Maximum zone-centre phonon frequency without LO shift and density, crystals of space group P4/nmm

The table lists maximum zone-centre phonon frequency without LO shift and density for 14 crystals of space group P4/nmm, calculated with PBEsol in GPAW. Mean atomic mass is not a calculated result. It follows from the formula.

```
crystal,"max. phonon at Γ, no LO shift (cm⁻¹)",density (g/cm³),mean atomic mass (u)
SnPbSe2,131,7.40,121
RbCdSb,140,5.37,107
KCaBi,191,4.02,96
CsMgSb,253,4.39,93
CuBiSeO,415,9.05,92
PbClF,286,7.33,87
CuMo,280,9.68,80
RbMgSb,259,3.88,77
KMgSb,266,3.30,62
RbLiSe,359,3.67,57
NaMgSb,280,3.48,56
RbKO,344,3.31,47
KLiSe,375,2.91,42
LiBeAs,564,3.51,30
```

The highest maximum zone-centre phonon frequency without LO shift belongs to LiBeAs (564 cm⁻¹), the lowest maximum zone-centre phonon frequency without LO shift to SnPbSe2 (131 cm⁻¹). On the whole, maximum zone-centre phonon frequency without LO shift runs against mean atomic mass: the higher the mean atomic mass, the lower the maximum zone-centre phonon frequency without LO shift, with exceptions. CuBiSeO and NaMgSb go against this: CuBiSeO has the higher mean atomic mass (92 u against 56 u) but the higher maximum zone-centre phonon frequency without LO shift (415 cm⁻¹ against 280 cm⁻¹). PbClF and KMgSb give another counterexample. The mean atomic mass of PbClF, 87 u, is higher than the 62 u of KMgSb, while the maximum zone-centre phonon frequency without LO shift of PbClF, 286 cm⁻¹, is higher than the 266 cm⁻¹ of KMgSb. Series with one element going down its group: NaMgSb 280 cm⁻¹, KMgSb 266 cm⁻¹, RbMgSb 259 cm⁻¹, CsMgSb 253 cm⁻¹. Maximum zone-centre phonon frequency without LO shift falls at each step.